### Calculated band gap and mean nearest-neighbour distance of crystals of space group Imm2

Calculations with r2SCAN in VASP give the band gap and mean nearest-neighbour distance of the 8 crystals of space group Imm2 collected in the table. Note the difference in kind: the mean atomic mass comes from the formula, not from the calculations.

```
crystal,band gap (eV),mean nearest-neighbour distance (Å),mean atomic mass (u)
VWN2,0.00,2.1179,65.70
Cd2PbTe2Se,1.29,2.8119,127.70
Co3NiRuSi10,0.00,2.3052,41.16
CdHg2TeSeS,0.00,2.6567,125.37
Hg5Te2Se2S,0.00,2.6972,144.82
Mg2CdWO6,2.14,1.9289,44.09
Al3In2Sb5,1.03,2.7023,91.94
Al3SbN2,0.00,2.0495,38.45
```

The mean nearest-neighbour distance ranges from 1.9289 Å for Mg2CdWO6 to 2.8119 Å for Cd2PbTe2Se. There is a tendency for mean nearest-neighbour distance and mean atomic mass to go together: a larger mean nearest-neighbour distance generally comes with a higher mean atomic mass. An exception is Cd2PbTe2Se: its mean nearest-neighbour distance is larger than that of Hg5Te2Se2S (2.8119 Å against 2.6972 Å), yet its mean atomic mass is lower (127.70 u against 144.82 u). Compare Hg5Te2Se2S and Al3In2Sb5. Their mean nearest-neighbour distance is almost equal, at 2.6972 Å and 2.7023 Å, whereas the mean atomic mass is 144.82 u for the one and 91.94 u for the other.